Here are calculated formation energy and density for 14 crystals that contain cobalt. The calculations were done with SevenNet-l3i5 in SevenNet.

```
crystal               formation energy (eV/atom)  density (g/cm³)
TiAlCo8W2 (P3m1)                          -0.205            10.50
CrFeCo6Si8 (R3)                           -0.570             6.43
CoNi2Pt (P2/m)                            -0.002            12.59
CoNiAu2Sn4 (C2/m)                         -0.186            10.16
Fe2Co3Pt3 (P-4m2)                         -0.139            14.10
MnFe2Co5Pt4 (Pmmm)                        -0.150            13.56
Al8CoNiRh2Ru4 (Cmmm)                      -0.805             7.34
CoNiSiGe (Pmn2_1)                         -0.400             7.18
CrCo2Se4 (C2/m)                           -0.350             6.60
MgMnCo2Ag2 (P2_1/m)                        0.082             7.83
CoAu2Rh (C2/m)                             0.244            14.82
CoAgAs4 (P2_1/c)                          -0.080             7.04
Ba4Co2P3Cl3 (C2/m)                        -1.277             4.18
Co3IrSi8 (Cmmm)                           -0.492             6.12
```

I see a general tendency for a higher formation energy to go with a higher density. MgMnCo2Ag2 does not fit the trend. Compared with MnFe2Co5Pt4, its formation energy is higher (0.082 eV/atom against -0.150 eV/atom), while its density is lower (7.83 g/cm³ against 13.56 g/cm³). Density ranges from 4.18 g/cm³ for Ba4Co2P3Cl3 up to 14.82 g/cm³ for CoAu2Rh.